## Summary of computed formation energy, volume per atom and density for crystals that contain aluminium

We calculated the formation energy, volume per atom and density of 11 crystals that contain aluminium with PBEsol as implemented in VASP 6.6.1, and the values are collected in the table. The values of mean atomic mass were taken from the formulas and were not part of the computed results.

```
crystal             formation energy (eV/atom)  volume per atom (Å³)  mean atomic mass (u)  density (g/cm³)
Al9CuAgIr (P4mm)                        −0.154                15.108                    51            5.555
Al10WMo (P312)                          −0.201                15.162                    46            5.016
Al3GaIn2SbAs5 (Cm)                      −0.269                25.514                    73            4.755
Al2Ga3InAs6 (P31m)                      −0.320                23.607                    69            4.851
AlGa2As3 (Cm)                           −0.351                22.770                    65            4.755
TiAlRu (Amm2)                           −0.405                15.153                    59            6.426
Al2Ga2InP5 (Imm2)                       −0.419                21.223                    46            3.623
Al2CdS4 (I-4)                           −0.971                22.099                    42            3.163
Al5NiRh4 (P4/m)                         −0.989                12.891                    61            7.796
AlBiO3 (I4/mcm)                         −2.185                10.674                    57            8.835
LuYAl2O6 (P2_1/c)                       −3.176                11.900                    41            5.775
```

The volume per atom ranged from 10.674 Å³ for AlBiO3 to 25.514 Å³ for Al3GaIn2SbAs5. On the whole, the volume per atom and the density moved in opposite directions: crystals whose volume per atom was larger mostly had a lower density. An exception was Al2Ga3InAs6, whose volume per atom of 23.607 Å³ exceeded the 21.223 Å³ of Al2Ga2InP5, while its density of 4.851 g/cm³ was higher than the 3.623 g/cm³ of Al2Ga2InP5. The higher density of Al2Ga3InAs6 compared with Al2Ga2InP5, despite its larger volume per atom, is explained by the mean atomic mass: 69 u for Al2Ga3InAs6 against 46 u for Al2Ga2InP5. The 4 crystals that contain gallium had a mean volume per atom of 23.279 Å³, compared with 14.712 Å³ for the remainder.